Here we have 11 elemental crystals. For each one the table gives the Debye temperature, estimated Vickers hardness and mean nearest-neighbour distance. These are calculated values, from r2SCAN runs in the unnamed code.

| crystal | structure | elastic Debye temperature (K) | estimated Vickers hardness (GPa) | mean nearest-neighbour distance (Å) |
|---|---|---|---|---|
| C | I4/mmm | 2067 | 66.9 | 1.52 |
| C | P6_3/mmc | 2286 | 83.9 | 1.54 |
| C | diamond | 2271 | 82.8 | 1.54 |
| Si | Ia-3 | 676 | 11.3 | 2.32 |
| Si | Cmcm | 585 | 7.9 | 2.34 |
| Si | R-3 | 656 | 10.7 | 2.35 |
| Si | P6_3/mmc | 656 | 10.3 | 2.35 |
| Si | diamond | 659 | 10.4 | 2.36 |
| Ge | P6_3/mmc | 374 | 8.3 | 2.45 |
| Sn | P6_3/mmc | 215 | 3.8 | 2.84 |
| Sn | diamond | 214 | 3.8 | 2.84 |

The Debye temperature and the estimated Vickers hardness tend to rise together in this table. A crystal with a higher Debye temperature will most often have a higher estimated Vickers hardness. A few may break the pattern. Here is a case that breaks the rule. Si (Cmcm) has a Debye temperature of 585 K, Ge one of 374 K. So the Debye temperature is higher for Si (Cmcm). Its estimated Vickers hardness is 7.9 GPa, though, and that is lower than 8.3 GPa for Ge. For C (P6_3/mmc) the Debye temperature is 2286 K. No crystal in the table goes above that. For Sn (diamond) it is 214 K, and none goes below.